The table below gives the work function and maximum atomic spin moment of 6 films with (110) faces, as calculated with rev-vdW-DF2 in VASP 6.6.1. These calculations start from structures that had been relaxed with PBE.

| crystal | crystal structure | film | work function (eV) | max. spin moment of an atom (μB) |
|---|---|---|---|---|
| MnNi(110) | CsCl type | 10.3 Å | 4.81 | 3.692 |
| MnFe2Co(110) | P4mm | 8.0 Å | 4.97 | 3.080 |
| FeCo(110) | – | 8 Å, Fe at the surface | 5.08 | 2.848 |
| FeCo2Pt(110) | – | 8 Å, Pt at the surface | 5.53 | 2.766 |
| Ta2CoMo(110) | Heusler | 6.7 Å | 4.84 | 0.989 |
| HfCoSi(110) | half-Heusler | 10.2 Å | 4.17 | 0.000 |

For the crystals listed, knowledge of the maximum atomic spin moment gives little indication of the work function. The 3 crystals that contain iron have a mean maximum atomic spin moment of 2.898 μB, while the remaining crystals have a mean of 1.560 μB.